**Crystals that contain cadmium: maximum zone-centre phonon frequency without LO shift and band gap**

The values of maximum zone-centre phonon frequency without LO shift and band gap in the table come from PBE calculations in Quantum ESPRESSO on 6 crystals that contain cadmium. Unlike the other columns, the mean atomic mass depends only on the formula.

```
crystal             mean atomic mass (u)  max. phonon at Γ, no LO shift (cm⁻¹)  band gap (eV)
CdPt3 (Cu3Au type)                   174                                 182.3           0.00
CdHg2 (P6/mmm)                       171                                  63.9           0.00
MgCdTe2 (P-4m2)                       98                                 245.2           1.37
MgCd2HgSe4 (Amm2)                     96                                 262.9           0.29
Ga2CdSe4 (I-4)                        81                                 240.6           1.33
CdPbF4 (R-3m)                         66                                 311.7           3.25
```

Where the band gap is larger, the maximum zone-centre phonon frequency without LO shift is usually higher too. MgCdTe2 and MgCd2HgSe4 run against this tendency: MgCdTe2 has the larger band gap of the two (1.37 eV against 0.29 eV), yet its maximum zone-centre phonon frequency without LO shift, 245.2 cm⁻¹, is lower than that of MgCd2HgSe4, 262.9 cm⁻¹.